The table below lists the Fermi velocity and mean nearest-neighbour distance of 10 crystals that contain antimony. All values were calculated with PBE in VASP 6.6.1.

```
crystal                mean Fermi velocity (×10⁵ m/s)  mean nearest-neighbour distance (Å)
GaSb (Immm)                                    12.102                                2.884
Ga2SbP (R-3m)                                   9.122                                2.663
NiSb (rock salt)                                8.515                                2.632
AlSb (Cmcm)                                     7.760                                2.811
Na3Sb (Pmm2)                                    6.478                                3.286
AlInSbN (P3m1)                                  4.507                                2.176
CrWSb2 (P-3m1)                                  2.576                                2.753
MnWSb2 (P-3m1)                                  1.747                                2.737
HfCoSb (half-Heusler)                           1.475                                2.720
ErNiSb (half-Heusler)                           0.988                                2.755
```

Looking at the Fermi velocity, the two ends of the range are GaSb with 12.102 ×10⁵ m/s and ErNiSb with 0.988 ×10⁵ m/s. No clear tendency links the mean nearest-neighbour distance to the Fermi velocity in these results.